### Calculated lattice thermal conductivity at 300 K, Young's modulus and formation energy for crystals of three elements

The table below lists the lattice thermal conductivity at 300 K, Young's modulus and formation energy of 12 crystals of three elements, all calculated with PBEsol in Quantum ESPRESSO 7.5.

```
crystal  structure  lattice thermal conductivity at 300 K (W/(m K))  Young's modulus (GPa)  formation energy (eV/atom)
GaAlP2        P3m1                                               49                  121.3                       -0.48
YScN2        P-4m2                                               42                   97.4                       -1.63
Rb2HgO2     I4/mmm                                                2                   33.0                       -1.09
Na2HgO2     I4/mmm                                                5                   60.8                       -1.11
Sr6GeO8      Fm-3m                                                4                  143.8                       -2.61
AgBO2        I-42d                                                8                  223.1                       -1.45
Al2GaN3       P3m1                                              132                  286.6                       -1.18
B2PN        Pmc2_1                                              147                  498.4                       -0.46
Al2GaN3      I-4m2                                              119                  286.0                       -1.18
B2SbP        P-4m2                                              184                  263.1                        0.09
BeSO4          I-4                                               15                   73.9                       -1.94
Al2InN3       P3m1                                               79                  219.2                       -0.90
```

For lattice thermal conductivity at 300 K, the extremes are B2SbP at 184 W/(m K) and Rb2HgO2 at 2 W/(m K), the former being the highest and the latter the lowest in the set. Taken across the table, the crystals with the higher Young's modulus mostly show the higher lattice thermal conductivity at 300 K too. Compare Sr6GeO8 and BeSO4. Although Sr6GeO8 has the higher Young's modulus (143.8 GPa, with 73.9 GPa for BeSO4), its lattice thermal conductivity at 300 K is lower, at 4 W/(m K) against 15 W/(m K). Splitting the table, the 5 crystals that contain oxygen average 7 W/(m K) in lattice thermal conductivity at 300 K, and the rest average 107 W/(m K).